### Results for crystals of space group P3m1: minimum direct gaps

The minimum direct gaps of 13 crystals of space group P3m1 were obtained from SCAN calculations performed with VASP and are collected in the table. Structural relaxation had been performed with PBEsol before the calculations reported here. The column for the mean atomic mass is given by the formula and does not depend on the calculations.

| crystal | mean atomic mass (u) | minimum direct gap (eV) |
|---|---|---|
| ZnCdO2 | 52.4 | 0.15 |
| In3As2P | 87.5 | 0.22 |
| MgGeN2 | 31.2 | 0.45 |
| CaMg2BiAs | 74.5 | 0.93 |
| Ga5InN6 | 45.6 | 1.09 |
| Zn5PbS6 | 60.5 | 1.28 |
| Mg2ZnCdO4 | 36.3 | 1.37 |
| Al2GaInP4 | 45.3 | 1.45 |
| TiSi5C6 | 21.7 | 1.46 |
| YAl3Ga2N6 | 32.8 | 1.53 |
| Na3LiS4 | 25.5 | 1.64 |
| MgZn2O3 | 33.8 | 1.71 |
| MgZnO2 | 30.4 | 1.74 |

The extremes of the minimum direct gap are given by MgZnO2 with 1.74 eV at the upper end and by ZnCdO2 with 0.15 eV at the lower end. The minimum direct gap and the mean atomic mass are found to change in opposite directions in most cases.

Al2GaInP4 goes against this: its minimum direct gap is larger than that of MgGeN2 (1.45 eV against 0.45 eV), yet its mean atomic mass is higher (45.3 u against 31.2 u). For MgZn2O3 relative to TiSi5C6, too, the tendency is not observed. With 1.71 eV against 1.46 eV, the minimum direct gap of MgZn2O3 is larger, whereas its mean atomic mass of 33.8 u is higher than the value of 21.7 u found for TiSi5C6.